For 10 point defects in crystals that contain oxygen, the maximum gap near the Fermi level and maximum atomic spin moment were calculated with MS0 in VASP. The results are given below. Before the present calculations, each structure was relaxed with r2SCAN.

```
crystal  crystal structure                               defect  max. gap near the Fermi level (eV)  max. spin moment of an atom (μB)
KNbO3                 Amm2           Ge-doped, cell of 40 atoms                                 2.3                              0.14
SrTiO3              I4/mcm           As-doped, cell of 40 atoms                                 0.8                              0.37
LiNbO3                 R3c                              12.5% K                                 1.7                              0.73
Mg6NiO8              Fm-3m  Ni-on-Mg antisite, cell of 30 atoms                                 1.2                              1.69
Cd6SnO8              Fm-3m     O interstitial, cell of 31 atoms                                 0.2                              0.00
Ta2O5                 Cmmm                               25% Pd                                 0.8                              0.29
Cd2SnO4               Pbam           Ag-doped, cell of 28 atoms                                 0.6                              0.43
NbInO4                P2/c           Zn-doped, cell of 24 atoms                                 3.6                              0.14
MgSiO3                C2/c           Sb-doped, cell of 60 atoms                                 2.7                              0.22
Sr3V2O8               R-3m           Lu-doped, cell of 26 atoms                                 3.2                              0.94
```

Knowing the maximum gap near the Fermi level of a crystal here says little about its maximum atomic spin moment. Zn-doped NbInO4 shows the largest maximum gap near the Fermi level in the table (3.6 eV). The smallest maximum gap near the Fermi level belongs to the O interstitial in Cd6SnO8 (0.2 eV). Crystals that contain niobium, 3 in total, average 2.5 eV in maximum gap near the Fermi level, compared with 1.4 eV for the remaining ones.